Crystals that contain molybdenum: mean nearest-neighbour distance and density

Listed here are 12 crystals that contain molybdenum together with their mean nearest-neighbour distance and density, each obtained from a PET-OMAD-S calculation in UPET.

| crystal | structure | mean nearest-neighbour distance (Å) | density (g/cm³) |
|---|---|---|---|
| W3Mo | P2/m | 2.724 | 17.208 |
| ReMo | Cmmm | 2.687 | 15.639 |
| WMo | Cmme | 2.716 | 14.960 |
| WMo2N3 | C2/m | 2.159 | 11.745 |
| TaMo4 | R-3m | 2.657 | 11.568 |
| TiMo3 | R-3m | 2.693 | 9.139 |
| TaMoSi3Ge | Amm2 | 2.650 | 8.443 |
| MoSnPbC | Pmm2 | 2.268 | 8.327 |
| Mo2O3 | R-3c | 2.046 | 7.664 |
| HfTiMo2Si4 | C2/m | 2.522 | 7.271 |
| BaMgWMoO8 | I-4 | 1.904 | 5.760 |
| WMoO6 | Pmm2 | 1.817 | 5.583 |

Where the mean nearest-neighbour distance is larger, the density is mostly higher as well. For TaMoSi3Ge (mean nearest-neighbour distance 2.650 Å, density 8.443 g/cm³) and WMo2N3 (mean nearest-neighbour distance 2.159 Å, density 11.745 g/cm³), the tendency fails: the larger mean nearest-neighbour distance belongs to TaMoSi3Ge, yet its density is lower.